## Results: minimum direct gap and effective hole mass of crystals of three elements

For 12 crystals of three elements, the minimum direct gap and effective hole mass were computed with rev-vdW-DF2 using VASP, and the results are collected in the following table.

| crystal | minimum direct gap (eV) | hole mass (mₑ) |
|---|---|---|
| Hf2Se3S (P3m1) | 1.2 | 0.251 |
| MgPb3O4 (P4mm) | 1.9 | 2.010 |
| MoSeS (P-6m2) | 0.8 | 0.850 |
| Sc2SeO2 (I4/mmm) | 2.0 | 0.497 |
| GePbO2 (Pc) | 2.3 | 1.546 |
| BiTeCl (P6_3mc) | 1.2 | 0.703 |
| Mo4Se7S (P3m1) | 1.0 | 1.208 |
| B2SbN3 (C2/m) | 0.7 | 1.727 |
| Mo4Te7S (Pm) | 0.7 | 3.147 |
| W2TeS3 (C2/m) | 1.3 | 0.859 |
| LaTeCl (P6_3mc) | 2.3 | 1.463 |
| Ga3In5S8 (P3m1) | 0.8 | 0.538 |

The effective hole masses and minimum direct gaps in the table show no consistent connection.